## Computed band gap and maximum lasting d-shell moment across crystals that contain magnesium

Calculations with PBEsol+DMFT in w2dynamics 1.1.5 on the bands of Quantum ESPRESSO 7.5 give the band gap and maximum lasting d-shell moment shown here. The set holds 7 crystals that contain magnesium. Each crystal structure was first relaxed with r2SCAN, then used in these calculations. DMFT describes the paramagnet at 600 K.

| crystal | band gap (eV) | max. lasting moment of a d shell (μB) |
|---|---|---|
| MgNiO2 (P-6m2) | 3.79 | 1.90 |
| MgFe3O4 (Pm-3m) | 3.27 | 3.84 |
| Mg2ZnNiO4 (Pm) | 3.25 | 1.90 |
| MgNb2S4 (Pnnm) | 0.64 | 0.05 |
| MgNbPt2 (P4/mmm) | 0.00 | 0.10 |
| Mg2NbO3 (Immm) | 0.00 | 1.05 |
| MgNi2Te3 (P6_322) | 0.00 | 0.23 |

Maximum lasting d-shell moment and band gap tend to move together. Where the maximum lasting d-shell moment is larger, the band gap is mostly larger. Take Mg2NbO3 and MgNb2S4. Mg2NbO3 has the larger maximum lasting d-shell moment, 1.05 μB against 0.05 μB. But its band gap is smaller, 0.00 eV against 0.64 eV. Split the table in two. The 3 crystals that contain niobium average 0.21 eV in band gap, the others 2.58 eV.